This table holds calculated elastic constant C12 and Poisson's ratio for 9 crystals of space group P3m1. The calculations used MACE-MPA-0 and were run in MACE.

```
crystal    C12 (GPa)  Poisson's ratio
CoNiRuSi6      138.3           0.4060
Al7Si7Ge2       45.6           0.3990
GaCuSO          94.3           0.4293
FeCoNi         114.2           0.3222
ZnCd2Te3        27.1           0.3357
Co2NiIr        196.5           0.3061
TiTa2Co8W      161.1           0.3448
Ge5Pb           38.3           0.3059
NiCuSn2         78.4           0.3226
```

Of all crystals listed, Co2NiIr has the highest elastic constant C12 (196.5 GPa) and ZnCd2Te3 the lowest (27.1 GPa). The elastic constant C12 does not follow the Poisson's ratio in any clear way in these data. Co2NiIr and Ge5Pb have nearly the same Poisson's ratio, 0.3061 and 0.3059. Their elastic constants C12 differ clearly: 196.5 GPa against 38.3 GPa.

The calculations say nothing about whether each crystal can be made. Some of them exist only on paper.